Calculated elastic constant C13 and bulk modulus of crystals of space group P3m1

For 16 crystals of space group P3m1, we calculated the elastic constant C13 and bulk modulus using MACE-MPA-0+D3(BJ) as implemented in MACE, and the results are collected here.

| crystal | C13 (GPa) | bulk modulus (GPa) |
|---|---|---|
| Ga2Tl2TeSe3 | 14.6 | 27 |
| Ga2In2TeSe3 | 11.9 | 28 |
| Zr2Hf3Se7S3 | 5.6 | 32 |
| TiSnSeS3 | 7.4 | 34 |
| Sn3Se2S4 | 8.3 | 35 |
| TiSn2SeS5 | 10.4 | 37 |
| Zr2SeS3 | 11.5 | 41 |
| Bi2TeSe | 33.7 | 43 |
| GeSeS | 13.7 | 44 |
| ZrTiSe2S2 | 15.4 | 44 |
| Cd3Hg3Se5S | 33.6 | 46 |
| Mg2AsCl | 29.0 | 51 |
| Cd4Hg2SeS5 | 39.2 | 54 |
| In4SbAs2P | 34.0 | 56 |
| ScInN2 | 82.0 | 117 |
| MgGeN2 | 74.5 | 136 |

In this set, the elastic constant C13 spans 5.6 GPa (Zr2Hf3Se7S3) to 82.0 GPa (ScInN2). As a general tendency, the bulk modulus is higher in crystals whose elastic constant C13 is higher. The trend does not hold for Ga2Tl2TeSe3 and Sn3Se2S4. Although Ga2Tl2TeSe3 has the higher elastic constant C13 (14.6 GPa versus 8.3 GPa), its bulk modulus of 27 GPa is lower than the 35 GPa of Sn3Se2S4. Another counterexample comes from Ga2In2TeSe3 and TiSnSeS3. Although Ga2In2TeSe3 shows the higher elastic constant C13 of the two, at 11.9 GPa against 7.4 GPa, its bulk modulus is lower, with 28 GPa for Ga2In2TeSe3 and 34 GPa for TiSnSeS3.